This table gathers 7 films that contain lead and gives the band gap and electron affinity of each, as RPBE predicts them in VASP 6.6.1. We take the structures as relaxed with PBEsol and do not relax them again.

```
crystal,crystal structure,film,band gap (eV),electron affinity (eV)
PbF2(010),Pnma,9.6 Å,4.2,1.7
PbCl2(110),fluorite,9.8 Å,3.6,3.0
SnPb2Se3(11-20),P-3m1,4.3 Å,1.3,3.2
CdPbSe2(11-20),R-3m,8.3 Å,1.1,3.6
Pb5Te2Se2S(11-20),R3m,8.8 Å,1.1,3.5
Pb5Se4S(110),I4/mmm,12.1 Å,1.0,3.2
Pb6SeS5(010),C2/m,18.9 Å,0.2,3.8
```

Crystals with a larger band gap mostly have a smaller electron affinity. The trend does not hold for CdPbSe2(11-20) and Pb5Se4S(110). The band gap of CdPbSe2(11-20) (1.1 eV) exceeds that of Pb5Se4S(110) (1.0 eV), while the electron affinity of CdPbSe2(11-20) (3.6 eV) is larger than the 3.2 eV of Pb5Se4S(110). On average, the electron affinity comes to 3.5 eV for the 3 crystals that contain sulfur and to 2.9 eV for the rest.